Computed formation energy and band gap for crystals that contain zinc

Using PBEsol in VASP, we calculated the formation energy and band gap of 13 crystals that contain zinc, and the results are listed below. For mean atomic mass, the formula is all that is needed, so this column is not a calculated property.

```
crystal	structure	formation energy (eV/atom)	band gap (eV)	mean atomic mass (u)
Mg5ZnO6	Cmmm	-2.59	2.733	23.6
Zn3Be2O5	Imm2	-1.95	1.763	29.4
Mg6Zn4CdHgO12	P1	-1.95	1.101	38.0
ZnHgSi2B4C2	Pm	0.43	0.000	38.9
Zn2AlAgO4	I-42m	-1.66	0.212	41.2
Zn2BeSe3	I-4m2	-0.69	1.913	62.8
MgZn2Se3	P-3m1	-0.68	0.000	65.3
MgZn3W4N8	C2/m	-0.59	0.346	66.7
Mg2ZnNiSn2	R3m	-0.24	0.000	68.4
La2Zn6Ge3	P-62m	-0.48	0.000	80.7
Zn2Cd2TeSe2S	P31m	-0.54	0.796	84.1
ZnHgSeO	P3m1	-0.41	0.000	90.2
Zn3HgTe4	Amm2	-0.32	0.498	113.4
```

In most cases, the crystals with a larger band gap show a lower formation energy. Exceptions exist. For Zn3HgTe4, the band gap is 0.498 eV and the formation energy −0.32 eV/atom, for MgZn2Se3 they are 0.000 eV and −0.68 eV/atom, so the band gap of Zn3HgTe4 is larger while its formation energy is higher. A further exception is Zn2Cd2TeSe2S compared with Zn2AlAgO4. Its band gap is larger, 0.796 eV against 0.212 eV, but its formation energy of −0.54 eV/atom is higher than the −1.66 eV/atom of Zn2AlAgO4.